# Volume per atom, density of states near the Fermi level and density of crystals that contain copper

The following 11 crystals that contain copper are listed with their volume per atom, density of states near the Fermi level and density, as calculated with HSE06 in the unnamed program. The mean atomic mass requires no calculation beyond the formula, so it is not a computed result.

| crystal | volume per atom (Å³) | mean atomic mass (u) | DOS within 0.2 eV of the Fermi level (states/eV per atom) | density (g/cm³) |
|---|---|---|---|---|
| CaCuO2 (P4/mmm) | 11.718 | 34 | 0.14 | 4.805 |
| CuSiP2 (I-42d) | 17.876 | 38 | 0.46 | 3.567 |
| Cu2C (antifluorite) | 10.143 | 46 | 0.38 | 7.591 |
| Cu2O (antifluorite) | 11.197 | 48 | 0.62 | 7.073 |
| KCu4S3 (P4/mmm) | 17.712 | 49 | 0.35 | 4.564 |
| La2CuO4 (I4/mmm) | 14.303 | 58 | 0.08 | 6.723 |
| InCu5 (P-62m) | 13.518 | 72 | 0.24 | 8.856 |
| AlCuRu2 (Heusler) | 12.880 | 73 | 0.93 | 9.433 |
| HfCu2P2 (P-3m1) | 15.430 | 74 | 0.08 | 7.911 |
| AlCuPd2 (I4/mmm) | 13.670 | 76 | 0.19 | 9.213 |
| CuAuPd4Sn2 (Pmmm) | 16.206 | 115 | 0.43 | 11.829 |

The highest density in the table belongs to CuAuPd4Sn2 (11.829 g/cm³), the lowest to CuSiP2 (3.567 g/cm³). The mean atomic mass generally follows the density. A higher density usually comes with a higher mean atomic mass, though not in every case.

Cu2C and KCu4S3 go against this tendency. The density of Cu2C is higher (7.591 g/cm³ against 4.564 g/cm³), while its mean atomic mass is lower: 46 u against 49 u. Each atom of KCu4S3 occupies 17.712 Å³ on average, while in Cu2C the figure is 10.143 Å³. Because density is the mean atomic mass divided by the volume per atom, this makes KCu4S3 the less dense of the two, even though its atoms are heavier.